**The band gap and formation energy of crystals of space group Pm that contain oxygen**

For this part of the work we calculated the band gap and formation energy of 11 crystals of space group Pm that contain oxygen, using r2SCAN as implemented in GPAW, and the results are collected in the table below. Unlike the other columns, the mean atomic mass was not calculated but taken from the formula of each crystal.

```json
[
  {"crystal": "Ti2SnPb3O9", "mean atomic mass (u)": 65, "band gap (eV)": 2.534, "formation energy (eV/atom)": -2.20},
  {"crystal": "LaLuY2O6", "mean atomic mass (u)": 59, "band gap (eV)": 4.430, "formation energy (eV/atom)": -3.76},
  {"crystal": "Zr3TiTe2O6", "mean atomic mass (u)": 56, "band gap (eV)": 0.230, "formation energy (eV/atom)": -2.77},
  {"crystal": "Hf2SiSnO8", "mean atomic mass (u)": 53, "band gap (eV)": 3.550, "formation energy (eV/atom)": -2.94},
  {"crystal": "TiTaNb2O8", "mean atomic mass (u)": 45, "band gap (eV)": 0.000, "formation energy (eV/atom)": -2.93},
  {"crystal": "TaNb3O10", "mean atomic mass (u)": 44, "band gap (eV)": 3.182, "formation energy (eV/atom)": -2.88},
  {"crystal": "TiTaV2O8", "mean atomic mass (u)": 38, "band gap (eV)": 0.000, "formation energy (eV/atom)": -2.92},
  {"crystal": "Nb2VSbO10", "mean atomic mass (u)": 37, "band gap (eV)": 0.858, "formation energy (eV/atom)": -2.36},
  {"crystal": "LaYH2O4", "mean atomic mass (u)": 37, "band gap (eV)": 4.461, "formation energy (eV/atom)": -2.81},
  {"crystal": "Ti2WSiO8", "mean atomic mass (u)": 36, "band gap (eV)": 0.000, "formation energy (eV/atom)": -2.79},
  {"crystal": "Zr3Si4SnS2O14", "mean atomic mass (u)": 33, "band gap (eV)": 2.341, "formation energy (eV/atom)": -2.72}
]
```

The mean band gap of the 5 crystals that contain titanium is 0.553 eV. The crystals that remain have a mean band gap of 3.137 eV. Within this set, the band gap does not follow the mean atomic mass in any recognisable way.